Here we consider 7 crystals of space group P-3m1 that contain silicon and report their density, formation energy and lattice parameter a, which were calculated at the LDA level with CP2K. Note that the mean atomic mass is determined by the composition, not by the calculations.

```
crystal    density (g/cm³)  mean atomic mass (u)  formation energy (eV/atom)   a (Å)
Al2SiPbO6             5.88                    39                      -2.332  2.9637
AlCo2Si2              5.70                    40                      -0.588  3.8560
SiGe                  4.06                    50                       0.026  3.8611
SiGe2                 4.57                    58                       0.011  3.9029
Si2Sn                 4.15                    58                       0.178  4.0043
YAl2Si2               3.47                    40                      -0.429  4.1319
YCd2Si2               5.82                    74                      -0.202  4.2689
```

Among these crystals, Si2Sn has the highest formation energy, at 0.178 eV/atom, while Al2SiPbO6 has the lowest, at -2.332 eV/atom. A higher mean atomic mass generally goes along with a higher formation energy in this set. An example of an exception is provided by YCd2Si2 and SiGe. The mean atomic mass is higher for YCd2Si2 (74 u) than for SiGe (50 u), but the formation energy is lower for YCd2Si2, at -0.202 eV/atom against 0.026 eV/atom. The 3 crystals that contain aluminium have a mean formation energy of -1.116 eV/atom, compared with 0.003 eV/atom for the rest. As a rule, LDA slightly underestimates volumes, which makes the resulting densities slightly too high.